This page collects the elastic constant C33, maximum zone-centre phonon frequency without LO shift, elastic constant C11 and formation energy of 17 crystals of four elements, as calculated with MACE-MPA-0 in MACE.

| crystal | C33 (GPa) | max. phonon at Γ, no LO shift (cm⁻¹) | C11 (GPa) | formation energy (eV/atom) |
|---|---|---|---|---|
| ZrTiMo2N4 (P3m1) | 639.04 | 593.06 | 539.51 | -0.88 |
| ZrNbWC3 (P3m1) | 533.99 | 588.45 | 525.22 | -0.46 |
| TiTaNb2N4 (R-3m) | 423.51 | 528.79 | 464.13 | -1.18 |
| AlCoRuSn (P4mm) | 264.79 | 294.74 | 279.59 | -0.26 |
| CoPdIr2Si8 (R-3m) | 247.80 | 355.34 | 193.47 | -0.40 |
| Ba3ZrNb2O9 (P-3m1) | 231.80 | 563.26 | 242.36 | -3.05 |
| LiAgSb2O6 (R32) | 224.77 | 696.56 | 251.47 | -1.40 |
| Ta2Mo2CN (I-4m2) | 194.19 | 454.30 | 462.50 | -0.39 |
| CdCuSn2O6 (R3) | 153.41 | 551.97 | 218.38 | -1.39 |
| LaTiTeO2 (P4/mmm) | 125.86 | 319.05 | 177.59 | -1.88 |
| GaIn5As5P (P3m1) | 100.33 | 310.77 | 89.80 | -0.24 |
| ZnBeSn2As4 (I-42m) | 88.54 | 484.95 | 90.19 | -0.18 |
| SrMgCuAs2 (P3m1) | 86.05 | 267.81 | 80.27 | -0.66 |
| ZnSnSeS (R3m) | 41.57 | 271.08 | 51.01 | -0.47 |
| Rb4ZnAsP (R3m) | 32.01 | 379.96 | 23.30 | -0.39 |
| Cs2GaAuI6 (P4/mmm) | 19.19 | 122.71 | 34.62 | -0.92 |
| Cs2AuSbI6 (P4/mmm) | 12.89 | 106.36 | 44.60 | -0.91 |

The maximum zone-centre phonon frequency without LO shift ranges from 106.36 cm⁻¹ for Cs2AuSbI6 up to 696.56 cm⁻¹ for LiAgSb2O6. On the whole, crystals with a higher maximum zone-centre phonon frequency without LO shift also have a higher elastic constant C11, though the trend is not strict. Comparing ZnBeSn2As4 and AlCoRuSn shows an exception. The maximum zone-centre phonon frequency without LO shift is higher for ZnBeSn2As4 (484.95 cm⁻¹) than for AlCoRuSn (294.74 cm⁻¹). The elastic constant C11, however, is lower for ZnBeSn2As4 (90.19 GPa) than for AlCoRuSn (279.59 GPa). Taking only the 3 crystals that contain zirconium, the mean maximum zone-centre phonon frequency without LO shift is 581.59 cm⁻¹. For the others it is 367.46 cm⁻¹.

These results say nothing about whether every crystal here can actually be made. Some are known only from calculations.